The table below lists the ionisation energy, electron affinity, band gap and surface energy of 9 films with (11-20) faces that contain fluorine, which I calculated with PBEsol in VASP 6.6.1.

```
crystal          crystal structure    film  ionisation energy (eV)  electron affinity (eV)  band gap (eV)  surface energy (J/m²)
SrCaF4(11-20)                 R-3m   5.9 Å                   6.350                    0.96          5.392                   0.61
KNaF2(11-20)                  R-3m   3.5 Å                   6.096                    1.06          5.039                   0.37
CaHfO2F2(11-20)                R3m   3.7 Å                   5.881                    1.56          4.325                   0.72
CaCdF4(11-20)                 R-3m   7.6 Å                   7.005                    3.01          3.992                   0.59
InF3(11-20)                   R-3c  13.5 Å                   9.589                    6.79          2.799                   0.72
AgHF2(11-20)                  R-3m   9.2 Å                   5.805                    4.10          1.709                   0.19
MgZnNF(11-20)                P-6m2   7.0 Å                   4.594                    3.18          1.417                   0.58
YTeF(11-20)                   R-3m   6.1 Å                   4.529                    3.44          1.085                   0.57
RhF3(11-20)                   R-3c   4.9 Å                   7.019                    6.81          0.210                   1.14
```

SrCaF4(11-20) has the largest band gap in the table, 5.392 eV, and RhF3(11-20) has the smallest band gap, 0.210 eV. Sorting by band gap roughly reverses the order by electron affinity, since larger band gaps tend to come with smaller electron affinities. I note InF3(11-20) against MgZnNF(11-20) as an exception: the band gap is 2.799 eV vs. 1.417 eV, so the band gap of InF3(11-20) is larger, while its electron affinity, 6.79 eV, is larger than the 3.18 eV I get for MgZnNF(11-20).